Below you find the densities of states near the Fermi level of 9 crystals that contain tin. None of these values were measured. They were calculated with optB88-vdW in VASP 6.6.1. The crystal structures were relaxed before these calculations. This was done with another method, LDA. The column with the mean atomic mass needs no calculation. You can get it from the formula alone.

```
crystal	structure	DOS within 0.2 eV of the Fermi level (states/eV per atom)	mean atomic mass (u)
Ge2Sn2Pb3C3	R3m	0.213	104
HfSiSnC	P3m1	0.375	84
Si3Ge4Sn	P3m1	0.095	62
Si3Ge2Sn2C3	R3m	0.168	50
Hf3Ge2Sn2C3	R3m	0.291	95
SnGeSiC	P3m1	0.212	58
SnPbBi2	R3m	0.537	186
AgAu2Sn	P-6m2	0.493	155
SiSn2C	R3m	0.210	69
```

Let us start with the density of states near the Fermi level. SnPbBi2 has the highest density of states near the Fermi level in the table, at 0.537 states/eV per atom. Si3Ge4Sn has the lowest, at 0.095 states/eV per atom. Now compare the mean atomic mass with the density of states near the Fermi level. Crystals with a higher mean atomic mass mostly have a higher density of states near the Fermi level as well. This is a tendency, not a strict rule. Take Ge2Sn2Pb3C3 and HfSiSnC as a counterexample. Their mean atomic mass values are 104 u and 84 u. Their density of states near the Fermi level values are 0.213 states/eV per atom and 0.375 states/eV per atom. So Ge2Sn2Pb3C3 has the higher mean atomic mass, but its density of states near the Fermi level is lower. Some crystals contain germanium. There are 5 of them. On average, their density of states near the Fermi level is 0.196 states/eV per atom. For the others, the average is 0.404 states/eV per atom.